### Distance to the site's neighbours and substitution energy for a set of antimony-doped crystals

The distance to the site's neighbours and substitution energy listed here for 7 antimony-doped crystals are calculated values. We obtained them with PBEsol in the unnamed code.

<table>
<tr><th>crystal</th><th>crystal structure</th><th>defect</th><th>mean distance to neighbours (Å)</th><th>substitution energy (eV)</th></tr>
<tr><td>Ag4SnBi</td><td>F-43m</td><td>Sb-doped, cell of 24 atoms</td><td>3.27</td><td>0.19</td></tr>
<tr><td>SiGeSn2</td><td>P3m1</td><td>Sb-doped, cell of 32 atoms</td><td>2.83</td><td>0.28</td></tr>
<tr><td>AuSn2</td><td>Pbca</td><td>Sb-doped, cell of 24 atoms</td><td>2.82</td><td>0.17</td></tr>
<tr><td>WSi2</td><td>I4/mmm</td><td>Sb-doped, cell of 48 atoms</td><td>2.76</td><td>6.99</td></tr>
<tr><td>Ni2Ge</td><td>P6_3/mmc</td><td>Sb-doped, cell of 36 atoms</td><td>2.57</td><td>0.86</td></tr>
<tr><td>TiFe4Si3</td><td>P4/mmm</td><td>Sb-doped, cell of 32 atoms</td><td>2.46</td><td>3.40</td></tr>
<tr><td>Mg2SiO4</td><td>spinel</td><td>Sb-doped, cell of 56 atoms</td><td>2.31</td><td>7.42</td></tr>
</table>

The highest substitution energy here is that of Sb-doped Mg2SiO4, 7.42 eV, and the lowest is that of Sb-doped AuSn2, 0.17 eV. Across the table, a larger distance to the site's neighbours tends to go with a lower substitution energy. Sb-doped Ag4SnBi and Sb-doped AuSn2 go against this tendency. Sb-doped Ag4SnBi has the larger distance to the site's neighbours of the two (3.27 Å against 2.82 Å), yet its substitution energy (0.19 eV) is higher than that of Sb-doped AuSn2 (0.17 eV). The 3 crystals that contain tin have a mean substitution energy of 0.21 eV. The others have a mean of 4.67 eV. Defect energies in this set are for neutral defects, with atoms exchanged with the pure elements.